**Crystals that contain boron and their minimum direct gaps**

Below you'll find minimum direct gaps for 17 crystals that contain boron. These are calculated values. I used VASP with HSE06. All crystal structures come from an earlier relaxation with PBE. The mean atomic mass follows from the formula alone. The calculations don't give it.

| crystal | structure | mean atomic mass (u) | minimum direct gap (eV) |
|---|---|---|---|
| InBPN | P3m1 | 42.65 | 0.62 |
| Al2BAs3 | P3m1 | 48.26 | 1.03 |
| Al3In2BN6 | P3m1 | 33.79 | 1.10 |
| GaBSbAs | R3m | 69.30 | 1.43 |
| AlGa2B2P5 | R3m | 34.29 | 1.54 |
| InBN2 | P3m1 | 38.41 | 1.84 |
| YAlBN3 | P3m1 | 28.12 | 2.93 |
| ScBN2 | P3m1 | 20.95 | 3.33 |
| ScAlBN3 | P3m1 | 20.79 | 3.44 |
| ScGaBN3 | P3m1 | 27.92 | 3.48 |
| ScGa2B3N6 | P3m1 | 25.07 | 3.68 |
| LaCr2BO6 | R32 | 34.97 | 3.99 |
| BAs | zinc blende | 42.87 | 4.11 |
| BP | zinc blende | 20.89 | 4.35 |
| Al3BN4 | P3m1 | 18.47 | 5.52 |
| RbBH4 | F-43m | 16.72 | 7.47 |
| BN | wurtzite | 12.41 | 9.89 |

Crystals with a larger minimum direct gap mostly have a lower mean atomic mass. It's a tendency, not a rule. The trend breaks for BAs and YAlBN3. Their minimum direct gaps are 4.11 eV and 2.93 eV, their mean atomic masses 42.87 u and 28.12 u. So BAs has the larger minimum direct gap but a higher mean atomic mass. The largest minimum direct gap in the table belongs to BN (9.89 eV). The smallest belongs to InBPN (0.62 eV). The 3 crystals that contain indium have a mean minimum direct gap of 1.19 eV. The others average 4.01 eV. Keep in mind that some of these crystals exist only on paper. The calculations do not tell us whether all of them can be made.